Worked example: maximum shift of a host atom and outward shift of the neighbours of point defects in crystals that contain platinum

The table below lists the maximum shift of a host atom and outward shift of the neighbours of 11 point defects in crystals that contain platinum, all calculated with r2SCAN in the unnamed code.

| crystal | crystal structure | defect | max. shift of a host atom (Å) | mean outward shift of neighbours (Å) |
|---|---|---|---|---|
| CuPtAsS2 | Cmc2_1 | S vacancy (next to 1 As, 2 Cu and 1 Pt), cell of 29 atoms | 0.43 | 0.14 |
| PdPt3Si4 | Pm | Pt vacancy (site 1 of 3), cell of 31 atoms | 0.24 | -0.11 |
| Pt3Te4Se2 | Cm | Se vacancy (site 2 of 2), cell of 26 atoms | 0.22 | 0.10 |
| PdPt5Si5Ge | P4mm | Pt vacancy (site 5 of 5), cell of 47 atoms | 0.20 | -0.03 |
| FeNi4Pd2Pt | P4mm | Pd vacancy, cell of 31 atoms | 0.13 | -0.06 |
| Zn3Al2Pt3 | Pm | Zn vacancy (next to 3 Al, 6 Pt and 4 Zn), cell of 31 atoms | 0.13 | -0.04 |
| YPtBi | half-Heusler | Y vacancy, cell of 23 atoms | 0.10 | 0.07 |
| MnPt8 | I4/mmm | Mn-on-Pt antisite (next to 2 Mn and 10 Pt), cell of 27 atoms | 0.09 | -0.02 |
| NbPt8 | I4/mmm | Pt vacancy (next to 1 Nb and 11 Pt), cell of 26 atoms | 0.08 | -0.05 |
| Ti2Pt2SiGe | R3m | Ge-on-Ti antisite (site 1 of 2), cell of 24 atoms | 0.04 | -0.02 |
| PtRh | R-3m | Rh-on-Pt antisite, cell of 32 atoms | 0.02 | -0.02 |

Sorting the crystals by outward shift of the neighbours does not bring any order into the maximum shift of a host atom. Averaged over the 3 crystals that contain palladium, the outward shift of the neighbours is -0.07 Å. For the remaining crystals the average is 0.02 Å.